Computed shear modulus and density for a set of crystals of space group P-1

Calculated values of the shear modulus and density are presented for 16 crystals of space group P-1. The calculations were carried out with SevenNet at the SevenNet-l3i5 level.

<table>
<tr><th>crystal</th><th>shear modulus (GPa)</th><th>density (g/cm³)</th></tr>
<tr><td>NaLiCu2O4</td><td>31</td><td>4.2</td></tr>
<tr><td>CsRbLu2Se4</td><td>20</td><td>5.9</td></tr>
<tr><td>Hf2TiVO8</td><td>90</td><td>7.0</td></tr>
<tr><td>Sr3Cu2PbO6</td><td>44</td><td>6.4</td></tr>
<tr><td>ZrHfGe2O8</td><td>100</td><td>6.6</td></tr>
<tr><td>La2MnSiO6</td><td>44</td><td>6.3</td></tr>
<tr><td>ZrHf3O8</td><td>41</td><td>9.2</td></tr>
<tr><td>LiNbH3O</td><td>23</td><td>3.1</td></tr>
<tr><td>AgGeF6</td><td>12</td><td>4.3</td></tr>
<tr><td>Hf2SiSnO8</td><td>103</td><td>7.7</td></tr>
<tr><td>ScTaO4</td><td>80</td><td>7.1</td></tr>
<tr><td>Gd4LuSc3O12</td><td>72</td><td>7.2</td></tr>
<tr><td>HfTi2VO8</td><td>92</td><td>5.7</td></tr>
<tr><td>TaV3B4</td><td>153</td><td>8.0</td></tr>
<tr><td>Li2BiAsF12</td><td>13</td><td>3.9</td></tr>
<tr><td>LiAuS2</td><td>7</td><td>5.2</td></tr>
</table>

TaV3B4 shows the highest shear modulus of the set (153 GPa). At the other end lies LiAuS2, with 7 GPa. On the whole, the data show a positive tendency, with a higher shear modulus mostly found alongside a higher density. ZrHf3O8 and ZrHfGe2O8 run counter to this tendency. The density of ZrHf3O8 (9.2 g/cm³) exceeds that of ZrHfGe2O8 (6.6 g/cm³), whereas the shear modulus of ZrHf3O8 (41 GPa) is lower than that of ZrHfGe2O8 (100 GPa). Averaged over the 3 crystals that contain vanadium, the shear modulus is 112 GPa. For the other crystals the mean is 45 GPa.